For 16 crystals that contain tin, we report the density and formation energy as obtained from calculations with r2SCAN, run in the unnamed code. The mean atomic mass is included for reference and comes from the formula, not from the calculations.

| crystal | structure | density (g/cm³) | formation energy (eV/atom) | mean atomic mass (u) |
|---|---|---|---|---|
| Mg3ZnSiSnO8 | R3m | 4.7 | -2.5061 | 29.51 |
| SnSiO4 | Pnc2 | 6.0 | -2.2340 | 35.13 |
| Al2CdSnO6 | P-6m2 | 5.2 | -1.7604 | 38.11 |
| SiGeSn2O8 | Cmm2 | 6.3 | -2.0284 | 38.84 |
| BaSrTiSnO6 | F-43m | 6.2 | -2.9423 | 48.75 |
| Ba2SrZr2SnO9 | Cmmm | 6.2 | -3.2199 | 53.83 |
| SrSn2PbO6 | Pmn2_1 | 7.8 | -2.0313 | 62.82 |
| Ba2SnPbO6 | P4/mmm | 7.7 | -2.1722 | 69.66 |
| SnSeS | I2_12_12_1 | 4.1 | -0.4098 | 76.58 |
| GaCu2Ag4Sn | Amm2 | 9.5 | 0.0782 | 93.38 |
| CuAg11Sn4 | Fmm2 | 9.7 | 0.0375 | 107.81 |
| GeSn4Te5 | I4 | 6.2 | -0.2075 | 118.55 |
| CuAg3Au2Sn6 | R-3 | 9.2 | -0.0094 | 124.45 |
| Cu3Au3Sn2 | Amm2 | 12.4 | 0.0331 | 127.37 |
| CuAgAu4Sn6 | R3 | 10.4 | -0.0670 | 139.30 |
| AgAu5Sn6 | P-3m1 | 10.9 | -0.1055 | 150.41 |

Across the table, crystals with a higher mean atomic mass tend to have a higher formation energy as well, although the trend is not strict. Set against GaCu2Ag4Sn, AgAu5Sn6 breaks the pattern: with 150.41 u its mean atomic mass is higher than the 93.38 u of GaCu2Ag4Sn, but with -0.1055 eV/atom its formation energy is lower than the 0.0782 eV/atom of GaCu2Ag4Sn.